We calculate the minimum direct gap and surface energy of 7 films with (11-20) faces with PBEsol, using GPAW with local orbitals, and collect the results below.

```
crystal,crystal structure,film,minimum direct gap (eV),surface energy (J/m²)
AlGa3Sb4(11-20),P3m1,8.6 Å,1.256,0.52
In2SbAs(11-20),R3m,8.9 Å,0.808,0.47
Ga2InAs3(11-20),P3m1,6.2 Å,0.625,0.67
ScAlO3(11-20),R3c,5.1 Å,3.533,1.63
Sn2SbBr(11-20),P-6m2,4.3 Å,0.300,0.38
GeTe(11-20),R3m,10.4 Å,0.621,0.48
AlCuO2(11-20),P6_3/mmc,7.1 Å,1.559,1.71
```

A higher surface energy usually goes with a larger minimum direct gap in this set. The trend fails for Ga2InAs3(11-20) against AlGa3Sb4(11-20): Ga2InAs3(11-20) leads in surface energy (0.67 J/m² against 0.52 J/m²), but its minimum direct gap is smaller (0.625 eV against 1.256 eV).